The table below lists 7 point defects in crystals that contain tin with their distance to the site's neighbours, density of states near the Fermi level and change in volume per atom. All values were calculated with LDA in CP2K.

| crystal | crystal structure | defect | mean distance to neighbours (Å) | DOS within 0.4 eV of the Fermi level (states/eV per atom) | change in volume (%) |
|---|---|---|---|---|---|
| Zr4Ge3Sn | P3m1 | 8.33% Sb, +2.4% biaxial strain in the (0001) plane | 2.827 | 0.760 | 0.73 |
| Ag12Sn3Sb | Pmm2 | 4.17% Mg | 2.950 | 0.245 | 0.56 |
| Ge5Sn3 | P-43m | 16.7% C | 2.143 | 0.198 | −8.60 |
| Si3Ge2Sn | P3m1 | Sb-doped, cell of 24 atoms | 2.580 | 0.157 | −0.10 |
| Si2GeSn | P3m1 | 5.56% In | 2.631 | 0.114 | 1.23 |
| GeSn | Pm | 6.25% P | 2.531 | 0.112 | −0.23 |
| Ge3Sn | Pmn2_1 | 4.17% B | 2.115 | 0.102 | −3.23 |

Crystals with a larger distance to the site's neighbours tend to have a larger change in volume per atom as well, though not in every case. An example that breaks the pattern: Ag12Sn3Sb with 4.17% Mg (distance to the site's neighbours 2.950 Å, change in volume per atom 0.56 %) and Si2GeSn with 5.56% In (distance to the site's neighbours 2.631 Å, change in volume per atom 1.23 %). Although the distance to the site's neighbours of Ag12Sn3Sb with 4.17% Mg is larger, its change in volume per atom is smaller.

Compare Ge5Sn3 with 16.7% C and Ge3Sn with 4.17% B. Their distance to the site's neighbours is close (2.143 Å versus 2.115 Å), while their change in volume per atom is not (−8.60 % versus −3.23 %). Among these crystals, Ag12Sn3Sb with 4.17% Mg has the largest distance to the site's neighbours (2.950 Å) and Ge3Sn with 4.17% B the smallest (2.115 Å).